## Point defects in crystals that contain tin, with defect formation energy, gap between filled and empty levels and maximum shift of a host atom

The table lists defect formation energy, gap between filled and empty levels and maximum shift of a host atom for 7 point defects in crystals that contain tin. All values were calculated with rev-vdW-DF2 in VASP 6.6.1.

| crystal | crystal structure | defect | defect formation energy (eV) | gap between filled and empty levels (eV) | max. shift of a host atom (Å) |
|---|---|---|---|---|---|
| PtSnS4 | P-3m1 | Sn vacancy, cell of 23 atoms | 3.2 | 0.81 | 1.0 |
| PtSnSe2S2 | Pm | S vacancy (next to 1 Pt and 2 Sn), cell of 23 atoms | 1.9 | 0.50 | 0.7 |
| ZrHfSn2Se4S4 | P3m1 | Se vacancy (site 3 of 4), cell of 35 atoms | 1.1 | 0.21 | 0.6 |
| GeSnSe2 | Pmc2_1 | Ge interstitial, cell of 33 atoms | 1.9 | 0.02 | 1.2 |
| SnBiSbTe4 | R3m | Sb-on-Te antisite (next to 3 Sb and 3 Sn), cell of 28 atoms | 0.8 | 0.00 | 0.1 |
| GeSnSe2S2 | C2/m | Se vacancy, cell of 35 atoms | 1.0 | 0.00 | 0.4 |
| SnSb2Te4 | R-3m | Sn vacancy, cell of 27 atoms | 1.1 | 0.00 | 0.3 |

The highest defect formation energy is found for the Sn vacancy in PtSnS4 (3.2 eV), the lowest for the Sb-on-Te antisite in SnBiSbTe4 (0.8 eV). A larger maximum shift of a host atom mostly goes with a higher defect formation energy here. Compare the Ge interstitial in GeSnSe2 (maximum shift of a host atom 1.2 Å, defect formation energy 1.9 eV) with the Sn vacancy in PtSnS4 (maximum shift of a host atom 1.0 Å, defect formation energy 3.2 eV). The Ge interstitial in GeSnSe2 has the larger maximum shift of a host atom, yet the lower defect formation energy. The defects carry no charge. Atoms are exchanged with the pure elements in the energies given.